## The density of states near the Fermi level and substitution energy of cadmium-doped crystals

This table brings together 12 cadmium-doped crystals and their density of states near the Fermi level and substitution energy. The numbers come from PBEsol calculations run in Quantum ESPRESSO 7.5.

```
crystal  crystal structure                                                             defect  DOS within 0.4 eV of the Fermi level (states/eV per atom)  substitution energy (eV)
Zr3Ag               P4/mmm  Cd-doped, −1% biaxial strain in the (001) plane, cell of 32 atoms                                                      1.188                     -0.41
NaCu2          cubic Laves                                         Cd-doped, cell of 24 atoms                                                      0.292                     -0.22
Ga4SiPb                R3m                                         Cd-doped, cell of 24 atoms                                                      0.404                     -0.07
ZnPd6Pb             P4/mmm                                         Cd-doped, cell of 32 atoms                                                      0.826                      0.21
InHgPt                P3m1                                         Cd-doped, cell of 36 atoms                                                      0.385                      0.43
MgAl2Cu               Cmcm                                         Cd-doped, cell of 32 atoms                                                      0.279                      0.45
Ti2Zn               I4/mmm                                         Cd-doped, cell of 27 atoms                                                      0.905                      0.54
Hf4Al3              P6/mmm                                         Cd-doped, cell of 28 atoms                                                      0.503                      0.80
InPt3           Cu3Au type                                         Cd-doped, cell of 32 atoms                                                      0.687                      0.87
Al4CuIr               I422                                         Cd-doped, cell of 24 atoms                                                      0.406                      0.91
Al4CuPt             P4/mmm                                         Cd-doped, cell of 24 atoms                                                      0.337                      1.08
Cr2AlC            P6_3/mmc                                         Cd-doped, cell of 32 atoms                                                      0.839                      1.17
```

For these crystals, the substitution energy and the density of states near the Fermi level appear to vary independently of each other. The substitution energy ranges from -0.41 eV for Cd-doped Zr3Ag up to 1.17 eV for Cd-doped Cr2AlC. Taking the 5 crystals that contain aluminium on their own, their substitution energy averages 0.88 eV. For the remaining crystals the mean is 0.19 eV.

We treat the defects as neutral, with energies given for exchange of atoms with the pure elements.